Crystals that contain niobium: mean nearest-neighbour distances

With MACE-MPA-0 in MACE 0.3.16, we calculate the mean nearest-neighbour distances of 8 crystals that contain niobium and list them below. The column of mean atomic mass needs no calculation. We read it off the formula.

| crystal | structure | mean nearest-neighbour distance (Å) | mean atomic mass (u) |
|---|---|---|---|
| Ta2NbRuO8 | Cmmm | 2.015 | 56.99 |
| Ca2ScNbO6 | Pmm2 | 2.028 | 31.40 |
| TiNb4VN6 | P3m1 | 2.151 | 46.21 |
| NbCo8Mo3 | P-4m2 | 2.463 | 71.02 |
| NbVTe4 | Cmmm | 2.703 | 109.04 |
| Nb3Sb | Pm-3n | 2.738 | 100.12 |
| NbPd3 | I4/mmm | 2.793 | 103.04 |
| NbTe | NiAs type | 2.807 | 110.25 |

We find the largest mean nearest-neighbour distance for NbTe, at 2.807 Å, and the smallest mean nearest-neighbour distance for Ta2NbRuO8, at 2.015 Å. The mean atomic mass and the mean nearest-neighbour distance mostly go up together in this table. Ta2NbRuO8 and Ca2ScNbO6 break the tendency. The mean atomic mass is higher for Ta2NbRuO8 (56.99 u, against 31.40 u), while the mean nearest-neighbour distance is smaller for Ta2NbRuO8 (2.015 Å, against 2.028 Å). Such calculations say nothing about whether each crystal can be made. Some of the crystals listed exist only on paper.